## Table: densities of states near the Fermi level for crystals that contain carbon

This table holds the densities of states near the Fermi level for 6 crystals that contain carbon. None of it is measured: the numbers were computed with revPBE, using Quantum ESPRESSO. The crystal structures were relaxed beforehand with PBE, not with the method used for these values. Keep in mind that the mean atomic mass is fixed by the formula and is not an output of the calculations.

| crystal | structure | mean atomic mass (u) | DOS within 0.2 eV of the Fermi level (states/eV per atom) |
|---|---|---|---|
| Hf5CN4 | R-3m | 96.0 | 0.31 |
| Hf3CN2 | Immm | 95.9 | 0.26 |
| Zr2HfCN2 | Immm | 66.8 | 0.27 |
| Mo3PC2 | R32 | 57.1 | 0.29 |
| Ti5CN4 | R-3m | 30.7 | 0.40 |
| SiC | P3m1 | 20.0 | 0.27 |

The highest density of states near the Fermi level belongs to Ti5CN4, with 0.40 states/eV per atom, and the lowest density of states near the Fermi level to Hf3CN2, with 0.26 states/eV per atom. In this table, the density of states near the Fermi level and the mean atomic mass show no clear relation to each other.